**Calculated minimum direct gap, surface energy and ionisation energy for films with (110) faces**

The table lists the minimum direct gap, surface energy and ionisation energy of 11 films with (110) faces, calculated with PBEsol in VASP.

\begin{tabular}{lrrrrr}
\hline
crystal & crystal structure & film & minimum direct gap (eV) & surface energy (J/m²) & ionisation energy (eV) \\
\hline
Sc3InN4(110) & P4/mmm & 9.0 Å & 0.998 & 1.165 & 4.0 \\
Pb2SeS(110) & P4mm & 15.3 Å & 0.572 & 0.272 & 4.4 \\
GeSnTeSe(110) & P4mm & 8.9 Å & 0.449 & 0.262 & 4.5 \\
Mg2ZnCdO4(110) & P4mm & 6.6 Å & 1.900 & 0.682 & 4.9 \\
InCuSe2(110) & I-42d & 8.1 Å & 0.660 & 0.408 & 5.1 \\
LiAgCl2(110) & P4/mmm & 10.7 Å & 2.666 & 0.147 & 5.1 \\
Mg2SeS(110) & P4/mmm & 5.3 Å & 2.889 & 0.371 & 5.7 \\
NaBr(110) & rock salt & 8.4 Å & 3.694 & 0.288 & 6.0 \\
AgCl(110) & rock salt & 3.8 Å & 1.717 & 0.308 & 6.0 \\
ZrTiO4(110) & Pmc2\_1 & 10.7 Å & 3.154 & 0.464 & 7.4 \\
SiO2(110) & I-42d & 5.3 Å & 4.096 & 1.227 & 7.5 \\
\hline
\end{tabular}

SiO2(110) has the largest minimum direct gap in the table (4.096 eV). The smallest belongs to GeSnTeSe(110) (0.449 eV). A higher ionisation energy mostly goes with a larger minimum direct gap. Compared with Sc3InN4(110), GeSnTeSe(110) has the higher ionisation energy (4.5 eV against 4.0 eV) and still the smaller minimum direct gap (0.449 eV against 0.998 eV). For the 4 crystals that contain selenium, the mean minimum direct gap comes to 1.142 eV. For the others it comes to 2.604 eV.